Crystals of three elements compared by elastic constant C13, elastic constant C33 and elastic constant C12

Using SIESTA 5.4.2, the elastic constant C13, elastic constant C33 and elastic constant C12 of 12 crystals of three elements were calculated with PBE+D3(BJ). The results are set out in the table below.

| crystal | structure | C13 (GPa) | C33 (GPa) | C12 (GPa) |
|---|---|---|---|---|
| BiSbI6 | R3 | 8.1 | 22.66 | 9 |
| Rb3BrCl2 | P-6m2 | 10.6 | 34.33 | 14 |
| Mg2AsCl | P3m1 | 26.6 | 95.04 | 37 |
| Ga2TeSe | P-6m2 | 19.1 | 45.17 | 19 |
| MgGeN2 | R3m | 51.2 | 291.25 | 88 |
| Li2CuBr3 | P-3m1 | 26.8 | 62.58 | 24 |
| ZnSnO2 | P4mm | 14.9 | 21.27 | 91 |
| Na6BiSb | P-6m2 | 3.9 | 52.45 | 14 |
| MgSnN2 | R3m | 54.5 | 215.59 | 85 |
| Ga2TeSe | P-3m1 | 14.5 | 45.37 | 21 |
| BiSbSe3 | R3m | 31.7 | 56.30 | 25 |
| Mg2PCl | R3m | 19.5 | 32.89 | 44 |

By and large, elastic constant C12 and elastic constant C13 rise together in this table, with a higher elastic constant C12 usually meaning a higher elastic constant C13. An exception is ZnSnO2: its elastic constant C12 is higher than that of BiSbSe3 (91 GPa against 25 GPa), yet its elastic constant C13 is lower (14.9 GPa against 31.7 GPa). The 4 crystals that contain magnesium have a mean elastic constant C13 of 38.0 GPa, the others one of 16.2 GPa.